### Results for crystals that contain sulfur: effective hole mass, minimum direct gap and effective electron mass

The following table covers 6 crystals that contain sulfur. It shows their calculated effective hole mass, minimum direct gap and effective electron mass, obtained with LDA in CP2K 2026.2. A different method, rev-vdW-DF2, was used to relax the structures first. The mean atomic mass is not a calculated result. It follows directly from the formula of each crystal.

```
crystal     structure  hole mass (mₑ)  minimum direct gap (eV)  electron mass (mₑ)  mean atomic mass (u)
MoSeS           P-6m2             0.8                     0.78                0.63                  69.0
Ge8TeSe4S3         Pm             0.5                     0.66                0.23                  70.0
GeSb2Te2S2        R3m             0.4                     0.65                0.17                  90.8
Ge4Se3S        Pmc2_1             0.3                     0.89                0.23                  69.9
Ge8Te4Se3S         Pm             0.3                     0.38                0.22                  85.0
Sn2SeS         Pmn2_1             0.2                     0.74                0.16                  87.1
```

The largest effective electron mass in this set belongs to MoSeS, and the smallest effective electron mass belongs to Sn2SeS. Their values are 0.63 mₑ and 0.16 mₑ. On the whole, a larger effective electron mass goes with a lower mean atomic mass in this table. A few crystals may not follow this. GeSb2Te2S2 and Sn2SeS go against this tendency. GeSb2Te2S2 has the larger effective electron mass of the two (0.17 mₑ and 0.16 mₑ), but its mean atomic mass of 90.8 u is higher than that of Sn2SeS, which is 87.1 u.